For 17 films with (110) faces, the surface energy, work function and density of states near the Fermi level were calculated with PBEsol. The program used was VASP 6.6.1. The table below shows the results.

```
crystal         crystal structure    film  surface energy (J/m²)  work function (eV)  DOS within 0.2 eV of the Fermi level (states/eV per atom)
LiGaAu(110)          half-Heusler  14.9 Å                  0.701                 3.4                                                      0.426
MgAgSb(110)          half-Heusler   9.2 Å                  0.715                 4.0                                                      0.143
CoGe(110)               CsCl type  12.2 Å                  0.799                 4.7                                                      0.649
Li2InAg(110)                F-43m   4.6 Å                  0.807                 3.5                                                      0.473
LiGa2Ir(110)              Heusler   8.5 Å                  1.159                 4.1                                                      0.401
LuS(110)                rock salt   9.4 Å                  1.247                 3.2                                                      0.691
AlCu(110)                  P4/mmm   5.9 Å                  1.292                 4.4                                                      0.362
ZnCu(110)               CsCl type  10.3 Å                  1.383                 4.8                                                      0.344
HfTi2CN2(110)              I4/mmm   6.6 Å                  1.436                 3.1                                                      0.280
TiGa(110)                  P4/mmm   9.8 Å                  1.638                 4.1                                                      0.826
TiCoCu2(110)                 P4mm   8.6 Å                  1.743                 4.6                                                      0.512
Ti(110)                       fcc  17.2 Å                  2.070                 3.4                                                      1.640
TiSiGe(110)                  F222   8.4 Å                  2.135                 4.1                                                      0.573
WMoSi2Ge2(110)               C2/m   6.0 Å                  2.145                 4.9                                                      0.649
VNiPt(110)                   Pmmm   8.5 Å                  2.400                 5.1                                                      1.130
Pt(110)                       fcc   4.2 Å                  2.413                 5.4                                                      2.562
VFe(110)                CsCl type   8.0 Å                  2.655                 4.6                                                      1.072
```

When the crystals are compared by density of states near the Fermi level, those with a higher density of states near the Fermi level mostly also have a higher surface energy. Compare CoGe(110) and HfTi2CN2(110). CoGe(110) has the higher density of states near the Fermi level, 0.649 states/eV per atom against 0.280 states/eV per atom. Its surface energy, however, is lower: 0.799 J/m² against 1.436 J/m². Likewise, Li2InAg(110) does not follow the tendency when set against ZnCu(110). With 0.473 states/eV per atom, Li2InAg(110) has the higher density of states near the Fermi level, while ZnCu(110) has 0.344 states/eV per atom. The surface energy of Li2InAg(110), however, is lower: 0.807 J/m², where ZnCu(110) has 1.383 J/m². The highest surface energy in the table belongs to VFe(110) (2.655 J/m²), and the lowest to LiGaAu(110) (0.701 J/m²). The 3 crystals that contain lithium have a mean surface energy of 0.889 J/m². The mean for the other crystals is 1.719 J/m².